The table below holds the density of states near the Fermi level, change in volume per atom and distance to the site's neighbours of 10 point defects in crystals that contain indium. All values were calculated with LDA in VASP 6.6.1.

```
crystal	crystal structure	defect	DOS within 0.4 eV of the Fermi level (states/eV per atom)	change in volume (%)	mean distance to neighbours (Å)
GaInBi2	P-4m2	25% Sn	0.3	2.4	3.2690
In	I4/mmm	Cd-doped, cell of 27 atoms	0.4	-0.6	3.2354
In2Pt	antifluorite	25% Sn	0.3	6.4	2.9263
Ga2InSbAs2	P3m1	25% Te	0.3	5.4	2.8336
GaInSb2	R3m	14.3% Sn	0.1	1.0	2.8070
In2Pt10AsP	Pmmm	10% Ga	0.3	1.1	2.7967
GaInSbAs	P3m1	25% Se	0.2	-1.5	2.6745
GaIn5As3N3	P31m	P-doped, cell of 36 atoms	0.2	-0.6	2.4313
AlInSbN	R3m	14.3% Se	0.2	5.4	2.4046
Hf2InC	P6_3/mmc	P-doped, cell of 32 atoms	0.3	2.3	2.4010
```

No clear relation between change in volume per atom and density of states near the Fermi level emerges from the table. The change in volume per atom ranges from −1.5 % for GaInSbAs with 25% Se to 6.4 % for In2Pt with 25% Sn.